Pair interaction energy and maximum gap near the Fermi level of point defects in crystals that contain oxygen

The table holds calculated pair interaction energy and maximum gap near the Fermi level for 6 point defects in crystals that contain oxygen. The method was PBEsol, and the program was VASP.

```
crystal   crystal structure                                      defect  pair interaction energy, negative for attraction (eV)  max. gap near the Fermi level (eV)
Al3GaO6                  Cm  middle pair of N dopants, cell of 30 atoms                                                  0.217                               2.308
ScInCdO4                R3m  middle pair of N dopants, cell of 28 atoms                                                  0.112                               0.302
Y3TaO7                 Cmcm    far pair of La dopants, cell of 44 atoms                                                 -0.027                               3.579
K2TaSbO6              Fm-3m   close pair of N dopants, cell of 40 atoms                                                 -0.515                               1.112
MgO               rock salt   close pair of N dopants, cell of 32 atoms                                                 -0.542                               3.266
Si2N2O               Cmc2_1  close pair of Nb dopants, cell of 40 atoms                                                 -1.229                               2.104
```

There is no clear connection between the pair interaction energy and the maximum gap near the Fermi level in these data. The pair interaction energy ranges from -1.229 eV for Si2N2O (close pair of Nb dopants) to 0.217 eV for Al3GaO6 (middle pair of N dopants).